The defect formation energy and outward shift of the neighbours of 8 point defects in crystals that contain zirconium are given in the table below. None of these values is measured: each was calculated with MACE-MPA-0+D3(BJ) in MACE.

| crystal | crystal structure | defect | defect formation energy (eV) | mean outward shift of neighbours (Å) |
|---|---|---|---|---|
| Zr2TiSnN4Cl4 | Fmm2 | Ti-on-Zr antisite, cell of 36 atoms | 0.6 | −0.1 |
| ZrSe2 | CdI2 type | Se-on-Zr antisite, cell of 27 atoms | 1.0 | 0.0 |
| BaSrZrGeO6 | F-43m | Sr-on-Ba antisite, cell of 40 atoms | −0.4 | 0.0 |
| ZrHf2Se6 | P-3m1 | Hf-on-Zr antisite, cell of 36 atoms | −0.1 | 0.0 |
| ZrHf3O8 | Amm2 | O vacancy (site 1 of 6), cell of 23 atoms | 6.0 | 0.1 |
| ZrHfO4 | Cmmm | O vacancy (next to 1 Hf and 2 Zr), cell of 23 atoms | 6.3 | 0.1 |
| Ba2ZrHfO6 | P4/mmm | Ba vacancy, cell of 29 atoms | 8.5 | 0.1 |
| ZrHfS4 | P-3m1 | S vacancy (next to 3 Hf), cell of 23 atoms | 3.7 | 0.1 |

The Ba vacancy in Ba2ZrHfO6 comes out with the highest defect formation energy in the table, 8.5 eV, whilst the Sr-on-Ba antisite in BaSrZrGeO6 has the lowest defect formation energy, −0.4 eV. The data suggest that the defect formation energy tends to increase with the outward shift of the neighbours, even if not every crystal follows this. The Sr-on-Ba antisite in BaSrZrGeO6 goes against this. Its outward shift of the neighbours is larger than that of the Ti-on-Zr antisite in Zr2TiSnN4Cl4 (0.0 Å against −0.1 Å), yet its defect formation energy is lower (−0.4 eV against 0.6 eV). Taking the 5 crystals that contain hafnium on their own gives a mean defect formation energy of 4.9 eV, while the rest of the table averages 0.4 eV. The defects are neutral, and their energies are given for atoms exchanged with the pure elements.